Listed below are the band gap and maximum zone-centre phonon frequency without LO shift of 7 crystals of space group C2. All values were calculated at the PBE level, with VASP 6.6.1 used throughout.

```
crystal     band gap (eV)  max. phonon at Γ, no LO shift (cm⁻¹)
Si3SnO8               3.4                               1155.89
HfSiGe2O8             4.2                               1021.91
KLiTaNbO6             3.7                                748.96
LiScBi2O7             0.8                                614.60
W2MoSi4Ge2            0.0                                390.25
In4SeS5               0.0                                310.10
ZnHg2Te3              0.6                                183.07
```

For the 4 entries that contain oxygen, the band gap averages 3.0 eV. The remaining entries average 0.2 eV. The maximum zone-centre phonon frequency without LO shift and the band gap are found to rise together in most cases. W2MoSi4Ge2 goes against this: its maximum zone-centre phonon frequency without LO shift is higher than that of ZnHg2Te3 (390.25 cm⁻¹ against 183.07 cm⁻¹), yet its band gap is smaller (0.0 eV against 0.6 eV).

Such calculations leave open whether all of these crystals can be produced, and some of them exist only on paper.